**Table of Poisson's ratio, bulk modulus, volume per atom and shear modulus for crystals of space group C2/m that contain nitrogen**

All entries in the table come from PET-OMAD-S calculations in UPET 0.3.1 and give the Poisson's ratio, bulk modulus, volume per atom and shear modulus of 8 crystals of space group C2/m that contain nitrogen.

| crystal | Poisson's ratio | bulk modulus (GPa) | volume per atom (Å³) | shear modulus (GPa) |
|---|---|---|---|---|
| HfTi2V3N6 | 0.2754 | 276.01 | 9.234 | 146 |
| Mg3ZnW4N8 | 0.2275 | 256.16 | 9.681 | 171 |
| HfMo3N4 | 0.2539 | 313.64 | 10.262 | 185 |
| Hf3Ti4N7 | 0.2566 | 259.94 | 10.271 | 151 |
| Nb3CN2 | 0.3011 | 287.57 | 10.727 | 132 |
| LaSc6GaN8 | 0.2547 | 180.80 | 11.889 | 106 |
| Sc3BiN4 | 0.2284 | 169.06 | 12.471 | 112 |
| Hf6Al2CN | 0.2487 | 133.92 | 16.701 | 81 |

Of all entries, HfMo3N4 has the highest bulk modulus, at 313.64 GPa, and Hf6Al2CN the lowest bulk modulus, at 133.92 GPa. A higher shear modulus mostly goes with a higher bulk modulus, though not in every case. Compared with Nb3CN2, Mg3ZnW4N8 has a higher shear modulus (171 GPa versus 132 GPa) and yet a lower bulk modulus (256.16 GPa versus 287.57 GPa).